This table gives the minimum direct gaps of 9 crystals that contain tin as calculated with DD-r2SCANH in the unnamed plane-wave code. The structures used here had been relaxed beforehand with a different method, r2SCAN. The column of mean atomic mass comes from the formula, not from the calculations.

```
crystal     structure  minimum direct gap (eV)  mean atomic mass (u)
Mg2SnO4          Pbam                      6.4                    33
Ba3ZrSn2O9      P-3m1                      5.8                    59
Ba3HfSn2O9      P-3m1                      5.7                    65
Mg2GeSnO6        C2/m                      5.6                    34
Hf3SnO8          Immm                      5.5                    65
Ba3TiSn2O9      P-3m1                      5.5                    56
Ba2TiSnO6       Fm-3m                      5.2                    54
ZnSnO3            R3c                      4.1                    46
Cu2ZnSnS4         I-4                      1.2                    55
```

For this set of crystals, knowing the minimum direct gap says little about the mean atomic mass. Replacing one element by the next in its group, as in Ba3TiSn2O9 5.5 eV, Ba3ZrSn2O9 5.8 eV, Ba3HfSn2O9 5.7 eV, changes the minimum direct gap without a consistent direction.